For 11 crystals that contain nitrogen, the table gives mean nearest-neighbour distance, formation energy and density as calculated with PET-OMat-S in UPET 0.3.1.

| crystal | mean nearest-neighbour distance (Å) | formation energy (eV/atom) | density (g/cm³) |
|---|---|---|---|
| Na2TaNbN4 (C2/m) | 2.22 | -0.8676 | 6.4 |
| Sc3GaN4 (Imma) | 2.18 | -1.4510 | 4.8 |
| Nb2CN (P-3m1) | 2.23 | -0.7681 | 7.9 |
| Zr3Ti2N5 (I4/mmm) | 2.20 | -1.7465 | 6.5 |
| Y3Sc2BN6 (P3m1) | 2.27 | -1.1748 | 5.2 |
| Sc2Al2InN5 (Immm) | 2.13 | -1.0819 | 5.1 |
| ZnCuIN (R3m) | 2.31 | 0.4162 | 6.5 |
| Ti3N2 (R-3c) | 2.08 | -1.5070 | 5.1 |
| HfTiVN3 (C2/m) | 2.10 | -1.5229 | 8.7 |
| ScAlN2 (P-6m2) | 2.04 | -1.4490 | 3.5 |
| Al2In2As3N (Pm) | 2.29 | -0.2867 | 4.9 |

The formation energy ranges from -1.7465 eV/atom for Zr3Ti2N5 to 0.4162 eV/atom for ZnCuIN. Mean nearest-neighbour distance and formation energy tend to rise together, with a larger mean nearest-neighbour distance mostly paired with a higher formation energy. Zr3Ti2N5 and ScAlN2 run against this: Zr3Ti2N5 has the larger mean nearest-neighbour distance (2.20 Å against 2.04 Å), yet its formation energy is lower (-1.7465 eV/atom against -1.4490 eV/atom).